# Calculated substitution energy, gap between filled and empty levels and maximum atomic spin moment for point defects in crystals that contain oxygen

This table covers 9 point defects in crystals that contain oxygen and gives substitution energy, gap between filled and empty levels and maximum atomic spin moment for each. The values come from PBEsol calculations run in VASP.

```
crystal  crystal structure                      defect  substitution energy (eV)  gap between filled and empty levels (eV)  max. spin moment of an atom (μB)
MnMoO4                P2/c  In-doped, cell of 24 atoms                     0.472                                      0.00                              4.16
LaAlO3                R-3c  Cd-doped, cell of 40 atoms                     8.580                                      0.00                              0.11
AlPO4               C222_1  Zn-doped, cell of 24 atoms                     6.455                                      0.00                              0.12
ZnGa2O4             spinel  Cu-doped, cell of 28 atoms                     2.693                                      0.00                              0.61
SnSiO4              C222_1  Al-doped, cell of 24 atoms                    -1.943                                      0.06                              0.13
Mg3CdO4               Amm2  Ag-doped, cell of 32 atoms                     2.728                                      0.10                              0.35
La5YO9                  Cm   P-doped, cell of 30 atoms                     6.194                                      0.19                              0.29
NbVO5                   Cc   N-doped, cell of 28 atoms                     4.886                                      0.39                              0.51
TaNbO5                P2/m   P-doped, cell of 28 atoms                     5.410                                      0.78                              0.34
```

Here the maximum atomic spin moment of a crystal does not help to predict its gap between filled and empty levels.